The table lists mean nearest-neighbour distance, density and formation energy for 14 crystals that contain carbon, calculated with r2SCAN in the unnamed plane-wave code. The mean atomic mass follows from the chemical formula and is therefore not an output of the calculations.

```json
[
  {"crystal": "Li4HfCO6 (C2)", "mean nearest-neighbour distance (Å)": 1.6888, "density (g/cm³)": 4.0, "mean atomic mass (u)": 26.2, "formation energy (eV/atom)": -2.357},
  {"crystal": "HfNbC2 (P4/mmm)", "mean nearest-neighbour distance (Å)": 2.2742, "density (g/cm³)": 10.4, "mean atomic mass (u)": 73.9, "formation energy (eV/atom)": -0.920},
  {"crystal": "HfTaNb2C2 (P3m1)", "mean nearest-neighbour distance (Å)": 2.2105, "density (g/cm³)": 10.9, "mean atomic mass (u)": 94.9, "formation energy (eV/atom)": -0.661},
  {"crystal": "V2GeC (R3m)", "mean nearest-neighbour distance (Å)": 2.1715, "density (g/cm³)": 6.6, "mean atomic mass (u)": 46.6, "formation energy (eV/atom)": -0.532},
  {"crystal": "Ta3MoC4 (Pmmm)", "mean nearest-neighbour distance (Å)": 2.2061, "density (g/cm³)": 13.0, "mean atomic mass (u)": 85.9, "formation energy (eV/atom)": -0.530},
  {"crystal": "Mn4C3O (R-3m)", "mean nearest-neighbour distance (Å)": 2.0450, "density (g/cm³)": 6.2, "mean atomic mass (u)": 34.0, "formation energy (eV/atom)": -0.380},
  {"crystal": "Ta2W3C5 (P-6m2)", "mean nearest-neighbour distance (Å)": 2.2056, "density (g/cm³)": 15.0, "mean atomic mass (u)": 97.3, "formation energy (eV/atom)": -0.261},
  {"crystal": "Ta3Nb4VC8 (Cm)", "mean nearest-neighbour distance (Å)": 2.2064, "density (g/cm³)": 9.8, "mean atomic mass (u)": 66.3, "formation energy (eV/atom)": -0.251},
  {"crystal": "PtSiSnC (P3m1)", "mean nearest-neighbour distance (Å)": 2.1428, "density (g/cm³)": 9.0, "mean atomic mass (u)": 88.5, "formation energy (eV/atom)": 0.092},
  {"crystal": "W2SiC (Pmm2)", "mean nearest-neighbour distance (Å)": 2.2821, "density (g/cm³)": 12.9, "mean atomic mass (u)": 101.9, "formation energy (eV/atom)": 0.127},
  {"crystal": "Si3Ge3SnC (Amm2)", "mean nearest-neighbour distance (Å)": 2.1852, "density (g/cm³)": 4.5, "mean atomic mass (u)": 54.1, "formation energy (eV/atom)": 0.210},
  {"crystal": "Si3Ge4SnPbC (Cm)", "mean nearest-neighbour distance (Å)": 2.2868, "density (g/cm³)": 5.5, "mean atomic mass (u)": 71.3, "formation energy (eV/atom)": 0.314},
  {"crystal": "Si2GeC (P3m1)", "mean nearest-neighbour distance (Å)": 2.0540, "density (g/cm³)": 3.8, "mean atomic mass (u)": 35.2, "formation energy (eV/atom)": 0.322},
  {"crystal": "OsC2 (Pmmn)", "mean nearest-neighbour distance (Å)": 1.6040, "density (g/cm³)": 10.6, "mean atomic mass (u)": 71.4, "formation energy (eV/atom)": 0.940}
]
```

The highest density in the table belongs to Ta2W3C5 (15.0 g/cm³), the lowest to Si2GeC (3.8 g/cm³). On the whole, density follows mean atomic mass. Entries with a higher mean atomic mass mostly show a higher density. PtSiSnC and OsC2 deviate from this tendency. PtSiSnC has the higher mean atomic mass of the two (88.5 u against 71.4 u), yet its density is lower than that of OsC2 (9.0 g/cm³ against 10.6 g/cm³). The volume per atom is 16.4 Å³ for PtSiSnC and 11.2 Å³ for OsC2. This difference accounts for the lower density of PtSiSnC, despite its heavier atoms, because density equals mean atomic mass over volume per atom. A close match in mean atomic mass between Si3Ge4SnPbC and OsC2 (71.3 u, 71.4 u) is accompanied by a clear difference in density (5.5 g/cm³, 10.6 g/cm³).

These results do not establish that all listed crystals can be made, and some of them exist only on paper.